## Crystals that contain cobalt: computed formation energies

We calculate the formation energies of 6 crystals that contain cobalt with PBE, using Quantum ESPRESSO, and collect the results in the table below. The formula fixes the mean atomic mass, so this column is not a calculated result.

| crystal | structure | formation energy (eV/atom) | mean atomic mass (u) |
|---|---|---|---|
| V4CoNiPt2 | Pm | -0.2776 | 88.9 |
| TiAlCo2 | P4/mmm | -0.5324 | 48.2 |
| Al4Co3Pt | P4/mmm | -0.6451 | 60.0 |
| Ti3Co2NiSiGe2 | Pm | -0.6537 | 54.8 |
| CdCo2O3 | C2/m | -0.6706 | 46.4 |
| Li8CoSe6 | P6_3cm | -0.9407 | 39.2 |

In most cases a higher formation energy comes with a higher mean atomic mass. TiAlCo2 departs from this tendency. Its formation energy is higher than that of Al4Co3Pt (-0.5324 eV/atom against -0.6451 eV/atom), but its mean atomic mass is lower (48.2 u against 60.0 u). The largest value of the formation energy belongs to V4CoNiPt2 (-0.2776 eV/atom) and the smallest to Li8CoSe6 (-0.9407 eV/atom).